# Data brief: band gap, mean nearest-neighbour distance and density of crystals of space group P-4m2 that contain germanium

Below are band gap, mean nearest-neighbour distance and density of 9 crystals of space group P-4m2 that contain germanium. None of the values is measured. They were computed in VASP with LDA. The mean atomic mass is not a calculated result. It follows from the formula.

```
crystal        band gap (eV)  mean nearest-neighbour distance (Å)  mean atomic mass (u)  density (g/cm³)
CdGeBi2                 0.00                                2.978                   151            9.391
GePb2C                  0.00                                2.449                   125            8.458
SiGe2Pb                 0.00                                2.500                    95            6.170
Ge3Sn                   0.00                                2.516                    84            5.512
SiGe2Sn                 0.00                                2.462                    73            5.039
SiGe3                   0.21                                2.411                    61            4.678
ZrTiNi2Ge2              0.67                                2.445                    67            7.303
ZrGeO4                  1.12                                1.942                    38            6.143
Hf4TiSi2GeO16           4.16                                1.758                    48            7.220
```

At the top of the mean nearest-neighbour distance range is CdGeBi2, with 2.978 Å. At the bottom is Hf4TiSi2GeO16, with 1.758 Å. The trend is negative. A larger band gap usually comes with a smaller mean nearest-neighbour distance. ZrTiNi2Ge2 and SiGe3 form an exception. ZrTiNi2Ge2 has a larger band gap (0.67 eV against 0.21 eV). Its mean nearest-neighbour distance is larger all the same (2.445 Å against 2.411 Å).